Below are PBE+D3(BJ) values of change in volume per atom and gap between filled and empty levels for 7 tungsten-doped crystals, obtained with VASP 6.6.1.

```
crystal   crystal structure                     defect  change in volume (%)  gap between filled and empty levels (eV)
MoTeS                P6_3mc  W-doped, cell of 24 atoms                  0.10                                     0.388
Mo2TeSe3               P3m1  W-doped, cell of 24 atoms                  0.13                                     0.594
MoTeSe                P-6m2  W-doped, cell of 24 atoms                  0.07                                     0.602
MoSeS                 P-3m1  W-doped, cell of 36 atoms                  0.06                                     0.680
Mo2Se3S                P3m1  W-doped, cell of 24 atoms                  0.09                                     0.682
Mo2SeS3                C2/m  W-doped, cell of 24 atoms                  0.12                                     0.723
MoS2               P6_3/mmc  W-doped, cell of 24 atoms                  0.13                                     0.780
```

The change in volume per atom appears unrelated to the gap between filled and empty levels within this set. Similar gap between filled and empty levels (0.594 eV for W-doped Mo2TeSe3, 0.602 eV for W-doped MoTeSe) does not imply similar change in volume per atom here: 0.13 % against 0.07 %.